Computed density of states near the Fermi level and Fermi velocity of crystals that contain aluminium

Calculated density of states near the Fermi level and Fermi velocity are given here for 18 crystals that contain aluminium. The method is LDA, and the program is Quantum ESPRESSO. The crystal structures had been relaxed beforehand with PBEsol. The mean atomic mass is not a calculated result. It follows from the formula.

| crystal | mean atomic mass (u) | DOS within 0.2 eV of the Fermi level (states/eV per atom) | mean Fermi velocity (×10⁵ m/s) |
|---|---|---|---|
| AlAu2 (I4/mmm) | 140 | 0.24 | 11.54 |
| MnAlPt2 (Heusler) | 118 | 0.53 | 5.96 |
| AlFePtRh (Pmmm) | 95 | 0.98 | 2.53 |
| AlCo2Pt (I4/mmm) | 85 | 1.09 | 2.48 |
| Al2Au (antifluorite) | 84 | 0.30 | 11.00 |
| MnAlCd2 (Heusler) | 77 | 0.68 | 3.96 |
| Al2CoIr (Heusler) | 76 | 0.40 | 3.64 |
| AlCuAgPd (F-43m) | 76 | 0.32 | 10.83 |
| Al3Pt (R-3m) | 69 | 0.30 | 7.01 |
| AlCoCuRu (P4mm) | 63 | 1.24 | 2.51 |
| AlGaCo2 (P4/mmm) | 54 | 0.52 | 2.60 |
| Al2CoRu (Heusler) | 53 | 0.58 | 4.42 |
| AlGaCu (Pmmm) | 53 | 0.33 | 10.32 |
| TiAlCoCu (P4mm) | 49 | 0.71 | 2.96 |
| TiAlCoNi (P4mm) | 48 | 0.94 | 2.66 |
| Al2Cu (CdI2 type) | 39 | 0.24 | 10.18 |
| Al3Co (R-3m) | 35 | 0.54 | 4.76 |
| AlBAsN (Cm) | 32 | 0.21 | 9.01 |

Crystals with a higher density of states near the Fermi level mostly have a lower Fermi velocity. The rule has exceptions. The tendency fails for MnAlCd2 and AlGaCo2. The density of states near the Fermi level is 0.68 states/eV per atom for MnAlCd2 and 0.52 states/eV per atom for AlGaCo2. The Fermi velocity is 3.96 ×10⁵ m/s for MnAlCd2 and 2.60 ×10⁵ m/s for AlGaCo2, so that of MnAlCd2 is higher. Crystals that contain cobalt number 8. Their Fermi velocity averages 3.25 ×10⁵ m/s. The rest average 8.23 ×10⁵ m/s.

A calculated crystal need not be one that can be made. Several of these exist only on paper.